What follows is a table of density and volume per atom for 7 crystals that contain indium, computed with r2SCAN in the unnamed code. Mean atomic masses are taken from the formulas rather than calculated.

| crystal | structure | density (g/cm³) | mean atomic mass (u) | volume per atom (Å³) |
|---|---|---|---|---|
| ScZnInO4 | R3m | 5.4 | 41.31 | 12.60 |
| Al2In3N5 | I-4m2 | 5.8 | 46.85 | 13.32 |
| In6PN5 | P31m | 6.4 | 65.83 | 16.97 |
| GaIn7Sb7P | Cm | 5.5 | 109.80 | 33.05 |
| In3Ag2 | C2/m | 8.5 | 112.04 | 21.85 |
| InSn | I-4m2 | 7.1 | 116.76 | 27.23 |
| InRuPb | Imma | 10.4 | 141.03 | 22.52 |

There is a tendency for mean atomic mass and density to rise together: where the mean atomic mass is higher, the density is usually higher too. GaIn7Sb7P goes against this: its mean atomic mass is higher than that of Al2In3N5 (109.80 u against 46.85 u), yet its density is lower, 5.5 g/cm³ against 5.8 g/cm³. The reason GaIn7Sb7P is less dense than Al2In3N5 despite its heavier atoms is the volume per atom, 33.05 Å³ for GaIn7Sb7P against 13.32 Å³ for Al2In3N5. Since density is mass divided by that volume, the larger volume wins. InRuPb has the highest density here (10.4 g/cm³), and ScZnInO4 the lowest (5.4 g/cm³).